Calculated lattice parameter b, lattice parameter a and band gap for crystals of space group Pm that contain sulfur

The table contains 7 crystals of space group Pm that contain sulfur together with their lattice parameter b, lattice parameter a and band gap, which were calculated with GFN1-xTB in tblite.

```
crystal     b (Å)   a (Å)  band gap (eV)
W2Mo2Se7S    3.31  5.7305          1.157
TaMo3Se3S5   3.28  5.6946          0.000
TaMo3Se2S6   3.26  5.6673          0.000
NbMo3Se2S6   3.26  5.6638          0.000
W4Se7S       3.27  5.6621          1.343
WMoSeS3      3.25  5.6264          1.198
WSeS         3.24  5.6006          1.521
```

Averaged over the 4 crystals that contain tungsten, the band gap was 1.305 eV. For the other crystals it was 0.000 eV. When the crystals were compared, those with a larger band gap mostly had a smaller lattice parameter a. W2Mo2Se7S and TaMo3Se2S6 went against this. With 1.157 eV, W2Mo2Se7S had a larger band gap than TaMo3Se2S6, which had 0.000 eV. Even so, the lattice parameter a of W2Mo2Se7S, 5.7305 Å, was larger than that of TaMo3Se2S6, 5.6673 Å.